Table of mean nearest-neighbour distance and formation energy for crystals of space group C222

The table lists the calculated mean nearest-neighbour distance and formation energy of 11 crystals of space group C222, obtained with LDA in VASP 6.6.1.

```
crystal	mean nearest-neighbour distance (Å)	formation energy (eV/atom)
NbW3O8	1.97	-2.40
Ge2SnO6	1.75	-1.73
Nb8C3N3	2.14	-0.98
Lu2Fe3NiB4C2	1.83	-0.45
CdHg2S3	2.51	-0.39
Li2AgAu5	2.76	-0.35
CdHg2Se3	2.62	-0.30
Ta4Al11Ru	2.68	-0.30
Al8Cu3Ru	2.50	-0.25
AuPdSn8	2.77	-0.20
AlIn4BBi4P2	2.51	0.19
```

- The crystals with a larger mean nearest-neighbour distance mostly also have a higher formation energy.
- Li2AgAu5 runs against this tendency: its mean nearest-neighbour distance is larger than that of AlIn4BBi4P2 (2.76 Å vs. 2.51 Å), but its formation energy is lower (−0.35 eV/atom vs. 0.19 eV/atom).
- Among these crystals, AuPdSn8 has the largest mean nearest-neighbour distance, at 2.77 Å, and Ge2SnO6 the smallest mean nearest-neighbour distance, at 1.75 Å.